Table of shear moduli for crystals of space group P4/mmm that contain lead

We calculated the shear moduli of 12 crystals of space group P4/mmm that contain lead with PET-OMat-S, using UPET. The results are listed below. The column for mean atomic mass comes from the formula, not from the calculations.

```
crystal     shear modulus (GPa)  mean atomic mass (u)
Sr2HfPbO6                    73                  65.7
TiCrPb2O6                    71                  61.0
Ru2SnPbO6                    48                  62.4
CrPbO2                       40                  72.8
ZnPbS2                       29                  84.2
GePb3S4                      27                 102.8
GePb3Se4                     24                 126.3
LaSn2Pb                      21                 145.9
LaSnPb2                      18                 168.0
Cs2GePbCl6                   11                  75.8
YCoPb5                        8                 169.1
Cd7Pb                         4                 124.3
```

The mean atomic mass and the shear modulus tend to move in opposite directions: a higher mean atomic mass usually comes with a lower shear modulus. GePb3Se4 and Cs2GePbCl6 go against this tendency. GePb3Se4 has the higher mean atomic mass (126.3 u against 75.8 u), yet its shear modulus is higher: 24 GPa against 11 GPa.

LaSnPb2 is another exception: it has the higher mean atomic mass (168.0 u against 124.3 u for Cd7Pb), yet its shear modulus is higher (18 GPa against 4 GPa). The 4 crystals that contain oxygen have a mean shear modulus of 58 GPa, the others a mean of 18 GPa.